# Calculated basal-plane Drude plasma energy and basal-plane product of resistivity and mean free path, crystals that contain hafnium

For 9 crystals that contain hafnium, the basal-plane Drude plasma energy and basal-plane product of resistivity and mean free path were calculated with r2SCAN in the unnamed code and collected in the table below. Before these calculations, all structures were relaxed with PBEsol.

```
crystal  structure  basal-plane Drude plasma energy (eV)  basal-plane product of resistivity and mean free path (×10⁻¹⁶ Ω m²)
HfF2        I4/mmm                                  2.85                                                                 25.1
HfVN2          R3m                                  3.21                                                                 18.8
HfH2        I4/mmm                                  4.13                                                                 19.5
HfTiN2         R3m                                  4.62                                                                 13.0
ZrHfN2         R3m                                  5.31                                                                 12.7
Hf2PC         R-3m                                  6.03                                                                 10.4
Hf2BC         R-3m                                  6.39                                                                  8.7
Hf2CO         R-3m                                  7.09                                                                  9.2
Hf2CN         R-3m                                  7.13                                                                 10.1
```

The basal-plane Drude plasma energy ranged from 2.85 eV for HfF2 to 7.13 eV for Hf2CN. In most pairs of crystals, the one with the higher basal-plane Drude plasma energy had the smaller basal-plane product of resistivity and mean free path. An example that did not follow was Hf2CN against Hf2BC. The basal-plane Drude plasma energy was 7.13 eV for Hf2CN and 6.39 eV for Hf2BC, yet the basal-plane product of resistivity and mean free path of Hf2CN (10.1 ×10⁻¹⁶ Ω m²) was larger than that of Hf2BC (8.7 ×10⁻¹⁶ Ω m²).